## Calculated maximum atomic spin moment, change in volume per atom and maximum gap near the Fermi level of zinc-doped crystals

For each of 11 zinc-doped crystals, we calculated the maximum atomic spin moment, change in volume per atom and maximum gap near the Fermi level with r2SCAN, using the unnamed code, and the results are collected in the table below.

```
crystal      crystal structure                      defect  max. spin moment of an atom (μB)  change in volume (%)  max. gap near the Fermi level (eV)
BiFeO3                     R3c  Zn-doped, cell of 30 atoms                               3.9                -4.204                               1.155
MnAlO3                     P-1  Zn-doped, cell of 30 atoms                               3.3                -1.098                               0.934
LiTaO3                     R3c  Zn-doped, cell of 40 atoms                               0.8                 0.604                               2.667
LiAl10CuO16               P2/m  Zn-doped, cell of 28 atoms                               0.7                 1.235                               2.561
Ge3N4                   P6_3/m  Zn-doped, cell of 42 atoms                               0.6                 1.165                               1.764
SiO2                     I-42d  Zn-doped, cell of 24 atoms                               0.3                 1.763                               5.324
MgAl2O4                   Cmcm  Zn-doped, cell of 70 atoms                               0.3                 0.717                               5.769
SrTiO3                  I4/mcm  Zn-doped, cell of 40 atoms                               0.2                 0.514                               1.860
AlGaO3                     R32  Zn-doped, cell of 40 atoms                               0.1                 1.262                               4.447
AlAgO2                  Pna2_1  Zn-doped, cell of 32 atoms                               0.1                 0.663                               1.085
YAlO3                      R32  Zn-doped, cell of 40 atoms                               0.1                 1.643                               4.680
```

The maximum gap near the Fermi level is largest for Zn-doped MgAl2O4 (5.769 eV) and smallest for Zn-doped MnAlO3 (0.934 eV). The maximum gap near the Fermi level follows the change in volume per atom fairly well here. In most pairs of crystals, the one with the larger change in volume per atom also has the larger maximum gap near the Fermi level.

Look at Zn-doped Ge3N4 and Zn-doped LiTaO3 to see that the rule is not strict: Zn-doped Ge3N4 has a larger change in volume per atom (1.165 % against 0.604 %), but a smaller maximum gap near the Fermi level (1.764 eV against 2.667 eV). We see a further exception when Zn-doped AlGaO3 is compared with Zn-doped MgAl2O4. Here Zn-doped AlGaO3 has the larger change in volume per atom, 1.262 % against 0.717 % for Zn-doped MgAl2O4. Its maximum gap near the Fermi level, however, is smaller: 4.447 eV for Zn-doped AlGaO3 and 5.769 eV for Zn-doped MgAl2O4.